Films that contain copper and their calculated work function, mean nearest-neighbour distance and density of states near the Fermi level

For 14 films that contain copper, the table gives the work function, mean nearest-neighbour distance and density of states near the Fermi level as obtained from PBEsol calculations carried out with the unnamed plane-wave code.

```
crystal,crystal structure,film,work function (eV),mean nearest-neighbour distance (Å),DOS within 0.2 eV of the Fermi level (states/eV per atom)
Al6Ni5Cu4Ru5(110),–,"10 Å, Cu at the surface",5.0,2.46,0.790
Al3Ga3Cu3Ir(11-20),–,"8 Å, Ga at the surface",4.7,2.45,0.273
AlCu(100),C2/m,3.9 Å,4.4,2.42,0.479
Zr2Cu(001),I4/mmm,16.6 Å,4.0,2.80,1.292
NiCu2(010),Immm,3.5 Å,5.0,2.41,1.039
AlNiCu(11-20),P3m1,4.0 Å,4.5,2.39,0.762
Ti2Al7Cu9(100),–,"9 Å, Ti at the surface",3.7,2.47,0.531
Cu2Ag3(101),P4/nmm,8.4 Å,4.4,2.61,0.322
Zn4NiCuPt2(110),–,"9 Å, Cu at the surface",4.9,2.54,0.308
InCuO2(11-20),R3m,5.1 Å,4.7,1.98,0.472
Sr5Al3Cu2Ge5(11-20),–,"11 Å, Cu at the surface",3.4,2.65,0.336
CuRh(0001),–,"8 Å, Rh at the surface",5.6,2.52,0.994
Ba2LuCu3O6(101),P4/mmm,7.2 Å,3.4,2.01,0.449
Ti2CuAg(110),P4mm,4.5 Å,4.2,2.53,1.282
```

For these crystals, the mean nearest-neighbour distance and the work function appear to be unrelated. Taking the 4 crystals that contain nickel as one group and the rest as another, the mean work function comes to 4.8 eV and 4.2 eV. CuRh(0001) and Ti2CuAg(110) have nearly the same mean nearest-neighbour distance (2.52 Å and 2.53 Å), but clearly different values of work function, 5.6 eV and 4.2 eV.